Computed mean nearest-neighbour distance, surface energy and density of states near the Fermi level for films with (100) faces

We calculated the mean nearest-neighbour distance, surface energy and density of states near the Fermi level of 15 films with (100) faces with PBE, using Quantum ESPRESSO, and the results are given below.

| crystal | crystal structure | film | mean nearest-neighbour distance (Å) | surface energy (J/m²) | DOS within 0.2 eV of the Fermi level (states/eV per atom) |
|---|---|---|---|---|---|
| NbW2(100) | Fmmm | 8.0 Å | 2.61 | 3.439 | 1.0 |
| Ta4NiRu(100) | I422 | 12.5 Å | 2.59 | 2.671 | 1.1 |
| VNi2(100) | Immm | 5.1 Å | 2.42 | 2.650 | 1.6 |
| Pt3W(100) | I4/mmm | 5.9 Å | 2.70 | 2.409 | 1.0 |
| Co3NiCu2(100) | C2/m | 8.3 Å | 2.45 | 1.779 | 1.3 |
| TiAl4Mo(100) | P2/m | 18.3 Å | 2.67 | 1.627 | 0.6 |
| NiPdSi2(100) | Pmn2_1 | 6.8 Å | 2.30 | 1.492 | 0.4 |
| Sr2TiNbO6(100) | I4/m | 8.5 Å | 2.05 | 1.133 | 0.3 |
| CaNi2As2(100) | I4/mmm | 6.2 Å | 2.45 | 0.955 | 0.6 |
| AlAg(100) | P2/m | 13.5 Å | 2.69 | 0.869 | 0.3 |
| TiRuO4(100) | Cmmm | 6.5 Å | 1.89 | 0.742 | 0.4 |
| BaCuRuAs2(100) | I-4m2 | 6.2 Å | 2.56 | 0.693 | 0.4 |
| Co2SeC(100) | Pmn2_1 | 7.0 Å | 1.93 | 0.596 | 0.5 |
| TiVO4(100) | Cmmm | 9.8 Å | 1.87 | 0.549 | 0.3 |
| BaAgRhAs2(100) | I-4m2 | 8.9 Å | 2.65 | 0.422 | 0.5 |

Where the density of states near the Fermi level was higher, the surface energy was usually higher too. A counterexample was BaAgRhAs2(100) compared with Sr2TiNbO6(100). Its density of states near the Fermi level of 0.5 states/eV per atom exceeded the 0.3 states/eV per atom of Sr2TiNbO6(100), but its surface energy of 0.422 J/m² was lower than the 1.133 J/m² of Sr2TiNbO6(100). NbW2(100) had the highest surface energy, 3.439 J/m², and BaAgRhAs2(100) the lowest, 0.422 J/m². Taken as a group, the 3 crystals that contain arsenic averaged 0.690 J/m² in surface energy, the remaining ones 1.663 J/m².